### Minimum optical phonon frequency and mean nearest-neighbour distance across a set of crystals that contain strontium

For 9 crystals that contain strontium, the minimum optical phonon frequency and mean nearest-neighbour distance were calculated with PET-MAD-S 1.6 using UPET 0.3.1, and the results are collected in the following table.

\begin{tabular}{lrrr}
\hline
crystal & structure & min. optical phonon at Γ (cm⁻¹) & mean nearest-neighbour distance (Å) \\
\hline
Sr3Mo2O9 & R-3c & -94.65 & 2.04 \\
SrAl2Ga2 & Imm2 & 55.34 & 2.74 \\
SrSn2 & P4\_332 & -37.51 & 3.06 \\
SrCd3O4 & Pm-3m & 97.42 & 2.41 \\
SrSn2 & P6/mmm & 47.63 & 3.14 \\
SrAl4 & I4/mmm & 93.89 & 2.80 \\
SrZn2Ga2 & Imm2 & 63.24 & 2.70 \\
SrAg4TeC & R3m & -113.90 & 2.63 \\
SrPbF4 & R-3m & 67.04 & 2.52 \\
\hline
\end{tabular}

Of the crystals listed, SrCd3O4 has the highest minimum optical phonon frequency (97.42 cm⁻¹), while the lowest minimum optical phonon frequency belongs to SrAg4TeC (-113.90 cm⁻¹). Here the mean nearest-neighbour distance varies without any evident dependence on the minimum optical phonon frequency.

Negative entries in the phonon frequencies listed here should be read as imaginary frequencies, and their presence means that the structure is not stable in the form considered.